For 12 single layers, the mean nearest-neighbour distance and work function were computed at the LDA level with Quantum ESPRESSO. The table gives the results.

<table>
<tr><th>crystal</th><th>mean nearest-neighbour distance (Å)</th><th>work function (eV)</th></tr>
<tr><td>As</td><td>2.45</td><td>4.148</td></tr>
<tr><td>C</td><td>1.41</td><td>4.484</td></tr>
<tr><td>TiNbSe</td><td>2.62</td><td>4.540</td></tr>
<tr><td>WTe2</td><td>2.73</td><td>4.550</td></tr>
<tr><td>MnPS3</td><td>2.12</td><td>4.652</td></tr>
<tr><td>Ti2Te3S</td><td>2.58</td><td>5.033</td></tr>
<tr><td>ZrTe2</td><td>2.86</td><td>5.087</td></tr>
<tr><td>CrS2</td><td>2.26</td><td>5.225</td></tr>
<tr><td>TiSe2</td><td>2.51</td><td>5.530</td></tr>
<tr><td>TaSe2</td><td>2.57</td><td>5.634</td></tr>
<tr><td>VS2</td><td>2.31</td><td>5.661</td></tr>
<tr><td>VWMoS6</td><td>2.35</td><td>6.019</td></tr>
</table>

Knowing the work function of a crystal here says little about its mean nearest-neighbour distance. C and TiNbSe nearly match in work function (4.484 eV and 4.540 eV). In mean nearest-neighbour distance they are clearly apart, with 1.41 Å for C and 2.62 Å for TiNbSe.